Here we have calculated the maximum zone-centre phonon frequency without LO shift and band gap for 8 crystals of three elements, using PBE+SOC as the method and the unnamed code as the program, and collected the results in a table.

\begin{tabular}{lrr}
\hline
crystal & max. phonon at Γ, no LO shift (cm⁻¹) & band gap (eV) \\
\hline
NaAuTe (P4/nmm) & 144 & 0.0 \\
CsNaTe (P4/nmm) & 177 & 1.0 \\
Cd2SeS (P3m1) & 246 & 0.6 \\
Zn2SeS (P3m1) & 285 & 1.3 \\
NaCuTe (P4/nmm) & 157 & 0.4 \\
Ca2SeS (P-6m2) & 220 & 2.6 \\
NaAgTe (P4/nmm) & 135 & 0.2 \\
NaLiTe (P4/nmm) & 348 & 2.0 \\
\hline
\end{tabular}

If we sort the table by band gap, Ca2SeS comes out on top with 2.6 eV, and NaAuTe sits at the bottom with 0.0 eV. As a rule of thumb for this table, a larger band gap mostly comes with a higher maximum zone-centre phonon frequency without LO shift, even if not every pair of crystals follows it. An exception can be found in Ca2SeS and Zn2SeS. With 2.6 eV, Ca2SeS has a larger band gap than Zn2SeS with 1.3 eV, yet its maximum zone-centre phonon frequency without LO shift (220 cm⁻¹) is lower than the maximum zone-centre phonon frequency without LO shift of Zn2SeS (285 cm⁻¹).